## Change in volume per atom and distance to the site's neighbours of point defects in crystals that contain tantalum

The table lists the change in volume per atom and distance to the site's neighbours of 12 point defects in crystals that contain tantalum. We calculate all values with LDA in SIESTA.

\begin{tabular}{lrrrr}
\hline
crystal & crystal structure & defect & change in volume (\%) & mean distance to neighbours (Å) \\
\hline
ScTaSi2O8 & I-4m2 & 25\% Al & 1.88 & 1.73 \\
Ta2O5 & C2/c & 10\% N & 1.25 & 1.94 \\
ZrTaPb2O6 & P4/mmm & 4.17\% N & -0.02 & 2.00 \\
Ta4NbC5 & R-3m & 8.33\% W & -0.42 & 2.20 \\
TaNb4N5 & Amm2 & 10\% C & 0.46 & 2.21 \\
TaNbP2 & Cm & 25\% Mo & -1.30 & 2.48 \\
TaCu3S4 & P-43m & Cd-doped, cell of 32 atoms & 2.28 & 2.54 \\
Ta2Mo2TeS7 & Cm & 7.14\% As & 0.29 & 2.54 \\
TaMoSe2S2 & P3m1 & As-doped, cell of 24 atoms & 0.50 & 2.55 \\
TaMoSeS3 & P3m1 & 16.7\% As & 0.59 & 2.56 \\
TaMoS4 & P-6m2 & 25\% As, −1.2\% biaxial strain in the (0001) plane & 5.12 & 2.77 \\
TaMoTe3S & P3m1 & 16.7\% Bi & -0.31 & 2.94 \\
\hline
\end{tabular}

The change in volume per atom does not follow the distance to the site's neighbours in any clear way here.